Minimum direct gaps for crystals that contain magnesium

Calculated values (PBE0@PBE, GPAW 26.7.0) of the minimum direct gaps are listed for 11 crystals that contain magnesium. The geometries used here come from a relaxation with PBE. No calculation is needed for the mean atomic mass, which follows from the formula.

```
crystal,minimum direct gap (eV),mean atomic mass (u)
Mg2TeS (P4/mmm),2.650,52.07
MgZnSeS (P3m1),3.378,50.18
MgSiN2 (R-3m),7.111,20.10
Mg2BeSeS2 (P3m1),4.173,33.45
Mg3N2O8 (P2_1/c),7.965,17.61
BaMgTeSe (R3m),3.095,92.05
Mg4SiSnO8 (F-43m),5.486,26.57
MgCd4Se2S3 (Cm),1.589,72.81
MgZn5O6 (P3m1),3.431,37.27
MgZnIn4O8 (F-43m),3.659,48.35
MgSiO3 (R-3),8.393,20.08
```

Crystals with a higher mean atomic mass mostly have a smaller minimum direct gap. BaMgTeSe and Mg2TeS go against this. BaMgTeSe has the higher mean atomic mass (92.05 u against 52.07 u), yet its minimum direct gap is larger: 3.095 eV against 2.650 eV. Of the crystals, 3 contain silicon. Their mean minimum direct gap is 6.997 eV, against 3.743 eV for the others.

Whether each of these crystals can actually be made is not established by the calculations, and some are known only on paper.